### Computed outward shift of the neighbours, maximum shift of a host atom and defect formation energy for point defects in crystals that contain tellurium

Take 15 point defects in crystals that contain tellurium. Their outward shift of the neighbours, maximum shift of a host atom and defect formation energy, as listed below, were obtained from PBE+D3(BJ) calculations in VASP 6.6.1.

| crystal | crystal structure | defect | mean outward shift of neighbours (Å) | max. shift of a host atom (Å) | defect formation energy (eV) |
|---|---|---|---|---|---|
| Al4TeSeS2 | P3m1 | Al vacancy (site 1 of 4), cell of 31 atoms | -0.414 | 0.90 | 2.564 |
| Sb4Te5S | P1 | S-on-Te antisite (site 4 of 5), cell of 30 atoms | -0.093 | 0.14 | -0.208 |
| Sb4Te3S3 | R3m | S-on-Te antisite (site 2 of 3), cell of 30 atoms | -0.077 | 0.08 | -0.233 |
| Mo4Te3SeS4 | Pm | Te vacancy (site 3 of 3), cell of 23 atoms | -0.065 | 0.07 | 2.363 |
| BiSb3Te4Se2 | R3m | Sb vacancy (site 1 of 3), cell of 29 atoms | -0.062 | 0.14 | 1.846 |
| NbTeSe | P-6m2 | Se-on-Te antisite, cell of 24 atoms | -0.038 | 0.04 | -0.676 |
| W4TeSe7 | Cm | W vacancy (site 1 of 4), cell of 23 atoms | -0.013 | 0.50 | 4.516 |
| W3MoTe4Se4 | Cm | W vacancy (next to 5 Se and 1 Te), cell of 23 atoms | -0.012 | 0.50 | 4.093 |
| W2Mo2TeSe7 | P3m1 | W vacancy (site 2 of 2), cell of 35 atoms | -0.010 | 0.06 | 4.821 |
| WMo3Te2Se6 | P3m1 | W-on-Mo antisite (site 1 of 3), cell of 36 atoms | 0.005 | 0.01 | 0.484 |
| BiSbTe3 | Cm | Bi-on-Sb antisite (site 3 of 3), cell of 30 atoms | 0.053 | 0.08 | -0.258 |
| Pt3TeSe2S3 | Cm | S-on-Pt antisite (next to 3 S, 1 Se and 2 Te), cell of 27 atoms | 0.081 | 0.16 | 1.723 |
| TiSnTe2S2 | P3m1 | Te-on-S antisite (next to 3 Sn), cell of 24 atoms | 0.087 | 0.16 | 0.751 |
| NiPtTe2 | R3m | Te-on-Pt antisite, cell of 28 atoms | 0.173 | 0.33 | 0.997 |
| PtTe2 | CdI2 type | Te-on-Pt antisite, cell of 27 atoms | 0.231 | 0.23 | 0.815 |

For these crystals, the maximum shift of a host atom and the outward shift of the neighbours show no clear link. In the table, the Te-on-Pt antisite in PtTe2 has the largest outward shift of the neighbours. That value is 0.231 Å. At the other end sits the Al vacancy in Al4TeSeS2, with -0.414 Å. Look at the 3 crystals that contain platinum. On average their outward shift of the neighbours is 0.162 Å. For the rest it is -0.053 Å. These are neutral defects. Their energies count atoms as exchanged with the pure elements.